Ionisation energy, band gap and electron affinity of single layers

Calculated values of the ionisation energy, band gap and electron affinity for 10 single layers are collected in the table. The calculations used HSE06 in Quantum ESPRESSO. Before these calculations, the structures had been relaxed with another method, r2SCAN.

```
crystal	ionisation energy (eV)	band gap (eV)	electron affinity (eV)
HfS3	6.51	1.840	4.7
CaH2O2	6.04	5.158	0.9
FeCl3	8.66	3.076	5.6
HfBr2	4.79	1.394	3.4
CdI2	7.24	3.463	3.8
CdCl2	8.90	5.166	3.7
NiH2O2	3.94	2.953	1.0
ZnBr2	7.81	4.661	3.1
YCl3	9.36	6.459	2.9
ZnH2O2	5.01	3.865	1.1
```

A larger band gap mostly goes with a higher ionisation energy in this table. Compare CaH2O2 with FeCl3. The band gap of CaH2O2 is larger (5.158 eV against 3.076 eV), while its ionisation energy is lower (6.04 eV against 8.66 eV). With almost equal band gap, 5.158 eV for CaH2O2 and 5.166 eV for CdCl2, the two crystals still differ clearly in ionisation energy, 6.04 eV against 8.90 eV. The 3 crystals that contain chlorine have a mean band gap of 4.900 eV. For the others, the mean is 3.333 eV. The band gap ranges from 1.394 eV for HfBr2 to 6.459 eV for YCl3.